# Computed effective hole mass and band gap of crystals that contain mercury

Each row of the table is one of 8 crystals that contain mercury, and the columns give the effective hole mass and band gap. All values come from calculations with WC, run in GPAW 26.7.0. The geometries were not relaxed with the method used for the values here, but with PBEsol.

| crystal | hole mass (mₑ) | band gap (eV) |
|---|---|---|
| ZnCd2HgTe4 (Cm) | 0.1 | 0.31 |
| Ag6HgCl8 (Fm-3m) | 0.7 | 0.75 |
| Mg3HgTe2SeS (P3m1) | 0.2 | 0.41 |
| Mg5HgTeSe5 (P3m1) | 0.4 | 0.58 |
| Be2HgS3 (P3m1) | 0.5 | 1.05 |
| Cd2HgS3 (P3m1) | 0.1 | 0.31 |
| Mg2ZnHg2Te5 (Cm) | 0.2 | 0.64 |
| Mg2HgS3 (P3m1) | 0.4 | 1.01 |

As a general tendency, the effective hole mass is larger where the band gap is larger. Compare Be2HgS3 with Ag6HgCl8. Although Be2HgS3 has the larger band gap (1.05 eV, against 0.75 eV for Ag6HgCl8), its effective hole mass of 0.5 mₑ is smaller than the 0.7 mₑ of Ag6HgCl8. The mean band gap is 0.48 eV for the 4 crystals that contain tellurium and 0.78 eV for all the others. As a rule, WC gives band gaps that lie below the measured ones.